Calculated electron affinity, minimum direct gap and ionisation energy for films that contain silicon

Each row of the table is one of 11 films that contain silicon, and the columns give the electron affinity, minimum direct gap and ionisation energy. These numbers were not measured but calculated, with PBE0@PBE in GPAW 26.7.0. The atomic positions and cell shapes come from an earlier relaxation with PBEsol.

```
crystal         crystal structure             film  electron affinity (eV)  minimum direct gap (eV)  ionisation energy (eV)
Ca4SiGe(101)               P4/mmm            8.2 Å                   1.512                     2.03                    3.44
Si2Ge3Sn(100)               I-4m2  8.1 Å, H-capped                   2.883                     2.16                    5.05
Si3Ge(001)                   P2/m  6.7 Å, H-capped                   2.939                     2.41                    5.33
Si3Ge2(110)                  C2/m  7.7 Å, H-capped                   2.754                     2.94                    5.56
HfSiO4(110)                 F-43m           11.7 Å                   3.803                     3.41                    7.20
SiC(110)              zinc blende  6.2 Å, H-capped                   2.071                     4.08                    6.15
SiGeN2O(010)                   Cc            5.6 Å                   3.430                     4.25                    7.62
KAgSiO3(001)                 C2/c            7.5 Å                   2.124                     4.69                    6.73
MgSiN2(010)                Pna2_1            9.7 Å                   1.853                     5.20                    6.81
Si2N2O(010)                Cmc2_1            8.3 Å                   2.642                     5.33                    7.87
LaTaSi2O8(100)              I-4m2            6.9 Å                   3.001                     5.97                    8.84
```

As a rule, crystals with a higher ionisation energy also have a larger minimum direct gap, though the rule does not hold in every case. HfSiO4(110) does not follow this pattern. Its ionisation energy of 7.20 eV is higher than the 6.73 eV of KAgSiO3(001), yet its minimum direct gap, 3.41 eV, is smaller than that of KAgSiO3(001) (4.69 eV). On average, the minimum direct gap is 2.76 eV for the 5 crystals that contain germanium and 4.78 eV for all the others.